Films with (10-10) faces that contain carbon: mean nearest-neighbour distance and electron affinity

This screening covers 9 films with (10-10) faces that contain carbon. For each crystal, the mean nearest-neighbour distance and electron affinity were computed at the PBEsol level using GPAW.

| crystal | crystal structure | film | mean nearest-neighbour distance (Å) | electron affinity (eV) |
|---|---|---|---|---|
| Ga2InTl3C3(10-10) | P-62m | 5.3 Å | 2.26 | 3.63 |
| ScNbC2(10-10) | R-3m | 3.7 Å | 2.11 | 3.44 |
| Al6SeC3S2(10-10) | P31m | 15.5 Å | 2.03 | 3.28 |
| BaP2C(10-10) | R-3m | 4.5 Å | 2.01 | 3.12 |
| SiC(10-10) | NiAs type | 5.0 Å | 1.97 | 5.77 |
| VAlC2(10-10) | P6_3mc | 5.7 Å | 1.95 | 4.82 |
| TaSiC2(10-10) | P6_3mc | 5.5 Å | 1.92 | 4.99 |
| ZrSiC2(10-10) | P6_3mc | 5.7 Å | 1.90 | 2.95 |
| SiGe5C6(10-10) | P31m | 9.5 Å | 1.72 | 4.23 |

Of all crystals listed, Ga2InTl3C3(10-10) has the largest mean nearest-neighbour distance (2.26 Å). SiGe5C6(10-10) has the smallest mean nearest-neighbour distance (1.72 Å). The data give no sign of a systematic connection between electron affinity and mean nearest-neighbour distance.